Each of the 14 crystals of space group P-3m1 that contain selenium in the table was calculated with rev-vdW-DF2 in Quantum ESPRESSO, and the columns give the resulting lattice parameter a and minimum direct gap.

\begin{tabular}{lrr}
\hline
crystal & a (Å) & minimum direct gap (eV) \\
\hline
Ge2Bi2Se5 & 4.08 & 0.32 \\
MoTeSe & 3.42 & 1.24 \\
WMoSe4 & 3.30 & 1.27 \\
In2SeS & 3.97 & 0.42 \\
Ga2TeSe & 3.95 & 0.37 \\
ZrHf4Se10 & 3.75 & 1.07 \\
Cd2Bi2Se5 & 4.12 & 0.28 \\
SnSeS & 3.78 & 0.98 \\
WSeS & 3.24 & 1.72 \\
Ga2SeS & 3.70 & 1.03 \\
Al2SeS & 3.67 & 2.28 \\
Pb3Te2Se & 4.53 & 0.67 \\
WTeSe & 3.42 & 1.30 \\
BeSe & 3.65 & 4.11 \\
\hline
\end{tabular}

Of all entries, BeSe has the largest minimum direct gap, 4.11 eV, and Cd2Bi2Se5 the smallest, 0.28 eV. In this table, the minimum direct gap tends to fall as the lattice parameter a rises. Compare Al2SeS and WMoSe4: the lattice parameter a is 3.67 Å for Al2SeS and 3.30 Å for WMoSe4, yet the minimum direct gap of Al2SeS, 2.28 eV, is larger than that of WMoSe4, 1.27 eV. Likewise, Pb3Te2Se has a larger lattice parameter a than Ge2Bi2Se5, with 4.53 Å against 4.08 Å, and yet the minimum direct gap of Pb3Te2Se, at 0.67 eV, is larger than the value of 0.32 eV for Ge2Bi2Se5. In lattice parameter a, Ga2SeS and BeSe are close, at 3.70 Å and 3.65 Å, yet in minimum direct gap they are well apart, at 1.03 eV and 4.11 eV.